Results for crystals that contain palladium: volume per atom, density and formation energy

The table below lists the volume per atom, density and formation energy of 14 crystals that contain palladium, which we calculate with PBEsol in VASP 6.6.1.

```json
[
  {"crystal": "La4PdO8 (Cmmm)", "volume per atom (Å³)": 13.92, "density (g/cm³)": 7.252, "formation energy (eV/atom)": -2.7815},
  {"crystal": "BaSrPd4As4 (Cmmm)", "volume per atom (Å³)": 20.02, "density (g/cm³)": 7.882, "formation energy (eV/atom)": -0.7853},
  {"crystal": "Sr2AuPd3Ge4 (C222)", "volume per atom (Å³)": 19.80, "density (g/cm³)": 8.237, "formation energy (eV/atom)": -0.6825},
  {"crystal": "Ti2TaPd3Ge3 (Amm2)", "volume per atom (Å³)": 15.33, "density (g/cm³)": 9.794, "formation energy (eV/atom)": -0.6437},
  {"crystal": "Pd2Pt4Si2Ge (Immm)", "volume per atom (Å³)": 15.60, "density (g/cm³)": 13.270, "formation energy (eV/atom)": -0.6402},
  {"crystal": "CoNiPd2Si4 (Pm)", "volume per atom (Å³)": 13.09, "density (g/cm³)": 7.023, "formation energy (eV/atom)": -0.6000},
  {"crystal": "Ni2PdPtRu2Si3 (Amm2)", "volume per atom (Å³)": 12.66, "density (g/cm³)": 10.278, "formation energy (eV/atom)": -0.5886},
  {"crystal": "LaPd5 (P6/mmm)", "volume per atom (Å³)": 17.91, "density (g/cm³)": 10.370, "formation energy (eV/atom)": -0.5496},
  {"crystal": "Al3Ni2Cu3Pd4 (P3m1)", "volume per atom (Å³)": 12.89, "density (g/cm³)": 8.749, "formation energy (eV/atom)": -0.4385},
  {"crystal": "GaAuPd2 (P4_2/mmc)", "volume per atom (Å³)": 15.08, "density (g/cm³)": 13.197, "formation energy (eV/atom)": -0.4317},
  {"crystal": "AlPd6BBi (P-6)", "volume per atom (Å³)": 14.67, "density (g/cm³)": 11.135, "formation energy (eV/atom)": -0.4121},
  {"crystal": "Pd8SiPb3 (P-6m2)", "volume per atom (Å³)": 16.77, "density (g/cm³)": 12.386, "formation energy (eV/atom)": -0.2767},
  {"crystal": "CoNiPdPt (Pm)", "volume per atom (Å³)": 12.76, "density (g/cm³)": 13.633, "formation energy (eV/atom)": -0.0226},
  {"crystal": "Co3Pd2 (I4/mmm)", "volume per atom (Å³)": 12.21, "density (g/cm³)": 10.598, "formation energy (eV/atom)": 0.0660}
]
```

The density ranges from 7.023 g/cm³ for CoNiPd2Si4 to 13.633 g/cm³ for CoNiPdPt. Crystals with a higher density tend to have a higher formation energy as well, though the relation is not strict.

An exception is Pd2Pt4Si2Ge: its density of 13.270 g/cm³ is higher than that of Al3Ni2Cu3Pd4 (8.749 g/cm³), while its formation energy of -0.6402 eV/atom is lower than that of Al3Ni2Cu3Pd4 (-0.4385 eV/atom). The same happens for Sr2AuPd3Ge4 and CoNiPd2Si4. Here Sr2AuPd3Ge4 has the higher density of the two, 8.237 g/cm³ against 7.023 g/cm³ for CoNiPd2Si4, and yet its formation energy is lower, at -0.6825 eV/atom compared with -0.6000 eV/atom. For the crystals that contain platinum, 3 in number, the mean density is 12.394 g/cm³, while the remaining crystals average 9.693 g/cm³.